Results for films that contain sulfur: band gap and mean nearest-neighbour distance

This table contains 6 films that contain sulfur. Their band gap and mean nearest-neighbour distance were not taken from experiment but calculated with PBEsol in the unnamed code.

| crystal | crystal structure | film | band gap (eV) | mean nearest-neighbour distance (Å) |
|---|---|---|---|---|
| Zn3Hg2S5(11-20) | R3m | 7.8 Å | 1.48 | 2.3256 |
| InAgS2(010) | Pna2_1 | 8.2 Å | 1.25 | 2.4345 |
| Hg2SeS(11-20) | P3m1 | 10.6 Å | 0.56 | 2.5360 |
| TaTeS(001) | I-4m2 | 15.7 Å | 0.00 | 2.5487 |
| LiNiSO(11-20) | P3m1 | 6.0 Å | 0.00 | 1.9265 |
| NbS(11-20) | NiAs type | 4.9 Å | 0.00 | 2.4205 |

The mean nearest-neighbour distance and the band gap appear to be unrelated for the crystals listed here. Although the mean nearest-neighbour distance is almost equal for InAgS2(010) and NbS(11-20), at 2.4345 Å and 2.4205 Å, the band gap differs markedly: 1.25 eV for InAgS2(010) against 0.00 eV for NbS(11-20).